For 13 crystals that contain oxygen, the density and volume per atom were calculated with PBE, using the unnamed plane-wave code. The table collects the results.

| crystal | structure | density (g/cm³) | volume per atom (Å³) |
|---|---|---|---|
| CO2 | cubic Laves | 2.78 | 8.75 |
| Mg2O | Pmm2 | 1.69 | 21.19 |
| Hg3O2 | R-3c | 9.66 | 21.79 |
| Sc2HfO3 | P6/mmm | 7.17 | 12.22 |
| In2GeO3 | P4/mmm | 5.13 | 18.91 |
| MgO | P-1 | 2.94 | 11.38 |
| Zr3SiO | Pm-3m | 6.21 | 16.98 |
| Sr3O | Cu3Au type | 3.20 | 36.16 |
| InO2 | P4_2/nnm | 5.15 | 15.77 |
| ScTi2O2 | P6_3/mmc | 4.82 | 11.91 |
| ZrO2 | Pca2_1 | 5.88 | 11.60 |
| Cd2HgO3 | I4/mmm | 9.34 | 14.02 |
| ZrSiO4 | I4_1/amd | 4.53 | 11.19 |

Knowing the density of a crystal here says little about its volume per atom. Density equals the mean atomic mass divided by the volume per atom. With mass in u and volume in Å³, multiplying by 1.6605 gives g/cm³. The density ranges from 1.69 g/cm³ for Mg2O to 9.66 g/cm³ for Hg3O2.

As a rule, PBE gives slightly large volumes and hence slightly low densities.